The table below lists band gap and volume per atom for 15 crystals of space group P2_1/m, calculated with r2SCAN in VASP 6.6.1. The average atomic mass column is taken from the chemical formula, not computed.

| crystal | band gap (eV) | volume per atom (Å³) | mean atomic mass (u) |
|---|---|---|---|
| WMo3 | 0.00 | 16.11 | 118 |
| MgSnO2 | 2.14 | 16.05 | 44 |
| KBrO3 | 4.76 | 18.23 | 33 |
| CdPb3Te2Se2 | 0.78 | 30.48 | 143 |
| PbTeO3 | 2.80 | 17.68 | 77 |
| CaAl2O4 | 5.66 | 10.34 | 23 |
| TaVNi6 | 0.00 | 11.48 | 73 |
| Si2GeSb4 | 0.00 | 32.62 | 88 |
| Rb2Li2SeS | 3.17 | 25.02 | 49 |
| Sc3GaN4 | 0.94 | 10.98 | 33 |
| KLaSiS4 | 3.07 | 26.01 | 48 |
| Ag3PbP7 | 0.81 | 20.92 | 68 |
| Ni2SiGe | 0.00 | 12.60 | 55 |
| LuScO3 | 4.41 | 11.98 | 54 |
| HfTa2C3 | 0.00 | 11.52 | 96 |

- The mean atomic mass of Ni2SiGe (55 u) is close to that of LuScO3 (54 u). Their band gap values, 0.00 eV and 4.41 eV, are not.
- Mean atomic mass and band gap run against each other here: a higher mean atomic mass mostly comes with a smaller band gap.
- The tendency breaks for LuScO3 and Sc3GaN4. Although the mean atomic mass of LuScO3 (54 u) is higher than that of Sc3GaN4 (33 u), the band gap of LuScO3 (4.41 eV) is larger than that of Sc3GaN4 (0.94 eV).
- CdPb3Te2Se2 and TaVNi6 are another exception: CdPb3Te2Se2 has the higher mean atomic mass (143 u against 73 u), yet its band gap is larger (0.78 eV against 0.00 eV).
- The 5 crystals that contain oxygen have a mean band gap of 3.95 eV, the rest a mean of 0.88 eV.